## Calculated density, formation energy and mean nearest-neighbour distance of crystals that contain arsenic

The table below lists the density, formation energy and mean nearest-neighbour distance of 14 crystals that contain arsenic, as calculated with LDA in VASP. The mean atomic mass given in the table was not a result of the calculations but followed from the chemical formula.

| crystal | density (g/cm³) | formation energy (eV/atom) | mean nearest-neighbour distance (Å) | mean atomic mass (u) |
|---|---|---|---|---|
| In4AsP3 (Pmm2) | 5.115 | -0.210 | 2.54 | 78.4 |
| GaB2AsN2 (P3m1) | 5.309 | -0.384 | 1.65 | 32.4 |
| Ga4In2Sb3As3 (P3m1) | 5.684 | -0.170 | 2.52 | 91.5 |
| Al2SbAs (P-4m2) | 4.077 | -0.267 | 2.52 | 62.7 |
| Cd2GeSnAs4 (I-4) | 5.734 | -0.062 | 2.50 | 89.5 |
| Ga5SbAs2P2 (R3m) | 5.110 | -0.272 | 2.39 | 68.2 |
| Al2GaAsN2 (Imm2) | 4.672 | -0.887 | 1.99 | 37.8 |
| Ga5As4P (I-4) | 5.232 | -0.337 | 2.39 | 67.9 |
| InFeAsN (P3m1) | 7.093 | -0.074 | 2.06 | 64.9 |
| CuAsS (Pnma) | 5.116 | -0.240 | 2.25 | 56.8 |
| Cs2FeAsI (Ima2) | 5.052 | -0.498 | 2.81 | 104.7 |
| MgSiAs2 (Pna2_1) | 3.649 | -0.298 | 2.40 | 50.6 |
| CoRuAs (P4/nmm) | 10.385 | -0.138 | 2.32 | 78.3 |
| Li2NiAs2 (Cmcm) | 4.726 | -0.491 | 2.47 | 44.5 |

The highest formation energy in the table was that of Cd2GeSnAs4 (-0.062 eV/atom), and the lowest was that of Al2GaAsN2 (-0.887 eV/atom). Crystals with a higher density tended to have a higher formation energy as well. One exception was GaB2AsN2, whose density of 5.309 g/cm³ was higher than the 4.077 g/cm³ of Al2SbAs, while its formation energy, -0.384 eV/atom, was lower than that of Al2SbAs, -0.267 eV/atom. The formation energy of Al2GaAsN2 was -0.887 eV/atom and that of Li2NiAs2 was -0.491 eV/atom, a clear difference, while their density was nearly equal at 4.672 g/cm³ and 4.726 g/cm³. Averaged over the 3 crystals that contain indium, the formation energy was -0.151 eV/atom, and over the remaining ones -0.352 eV/atom. With LDA, calculated volumes generally fall short of measured ones by a small amount, so the densities come out somewhat high.